Calculated density and mean nearest-neighbour distance of crystals that contain molybdenum

The table lists the density and mean nearest-neighbour distance of 7 crystals that contain molybdenum, calculated with PET-OMat-S in UPET. The column of mean atomic mass derives from composition alone.

| crystal | mean atomic mass (u) | density (g/cm³) | mean nearest-neighbour distance (Å) |
|---|---|---|---|
| ReMoO6 (P42_12) | 47.27 | 5.68 | 1.843 |
| HfMo2N3 (P-6m2) | 68.74 | 10.66 | 2.209 |
| VMo3 (Fm-3m) | 84.70 | 9.28 | 2.700 |
| InMo6Se8 (R-3) | 88.15 | 6.83 | 2.571 |
| Mo3Ge5Sn2 (I-4m2) | 88.84 | 6.07 | 2.547 |
| NbAgIrMo (Pmm2) | 122.24 | 12.56 | 2.813 |
| WMo (Imma) | 139.90 | 14.54 | 2.747 |

At the two ends of the range in mean nearest-neighbour distance stand NbAgIrMo, with 2.813 Å, and ReMoO6, with 1.843 Å. A larger mean nearest-neighbour distance generally goes with a higher mean atomic mass. VMo3 and Mo3Ge5Sn2 depart from this. VMo3 has the larger mean nearest-neighbour distance (2.700 Å against 2.547 Å), yet its mean atomic mass is lower (84.70 u against 88.84 u).